# Calculated density of states near the Fermi level and maximum atomic spin moment across point defects in crystals that contain cobalt

We run GPAW with r2SCAN on 10 point defects in crystals that contain cobalt and report their calculated density of states near the Fermi level and maximum atomic spin moment in the table. The crystal structures stem from an earlier PBEsol relaxation.

```
crystal,crystal structure,defect,DOS within 0.4 eV of the Fermi level (states/eV per atom),max. spin moment of an atom (μB)
Al3CoCu2,P4/mmm,"Al vacancy (next to 6 Al and 8 Cu), cell of 23 atoms",0.25,0.812
MnAlCo2,Heusler,6.25% Ni,0.58,2.855
Fe5Co2NiPt2,P4/mmm,20% Ag,0.54,3.157
CoSi,CsCl type,"Mn-doped, cell of 32 atoms",0.27,3.503
CoPt,R-3m,25% Zn,0.85,2.067
ZrVCoSi2,I-4m2,25% Ge,0.54,1.227
Al2CoIr,P4/mmm,25% Au,0.22,1.180
Co4WMo,F-43m,25% Mn,1.01,2.281
GaCo3,P6_3/mmc,"Al-doped, cell of 24 atoms",1.04,1.693
Co3Ru,P6_3/mmc,"Ir-doped, cell of 24 atoms",1.06,1.765
```

Sorting by the maximum atomic spin moment leaves the density of states near the Fermi level without any clear pattern. The density of states near the Fermi level reaches its maximum for Ir-doped Co3Ru (1.06 states/eV per atom) and its minimum for Al2CoIr with 25% Au (0.22 states/eV per atom). The mean density of states near the Fermi level reaches 0.35 states/eV per atom among the 3 crystals that contain aluminium and 0.76 states/eV per atom among the rest.